Entries: 6 point defects in crystals that contain antimony. Columns: defect formation energy, maximum shift of a host atom and density of states near the Fermi level, as calculated with LDA in CP2K.

```
crystal	crystal structure	defect	defect formation energy (eV)	max. shift of a host atom (Å)	DOS within 0.4 eV of the Fermi level (states/eV per atom)
GaGe2SbTe5	P3m1	Te-on-Ga antisite, cell of 36 atoms	0.68	0.2	0.30
GaIn2Sb3	P3m1	In vacancy (site 1 of 2), cell of 23 atoms	2.17	0.4	0.37
TiSb2	I4/mcm	Ti interstitial, cell of 25 atoms	3.02	0.6	0.58
In2SbP	P3m1	P-on-In antisite (next to 1 P and 3 Sb), cell of 36 atoms	1.52	0.2	0.15
BiSb3Te6	Cm	Te vacancy (site 4 of 6), cell of 29 atoms	1.21	0.1	0.27
ZrGeSb	P4/nmm	Zr vacancy, cell of 23 atoms	4.18	0.2	0.45
```

Where the density of states near the Fermi level is higher, the defect formation energy is higher in most cases. The comparison between the Te-on-Ga antisite in GaGe2SbTe5 and the P-on-In antisite in In2SbP breaks the pattern. The density of states near the Fermi level is 0.30 states/eV per atom for the Te-on-Ga antisite in GaGe2SbTe5 and 0.15 states/eV per atom for the P-on-In antisite in In2SbP, but the defect formation energy of the Te-on-Ga antisite in GaGe2SbTe5, 0.68 eV, is lower than the 1.52 eV found for the P-on-In antisite in In2SbP.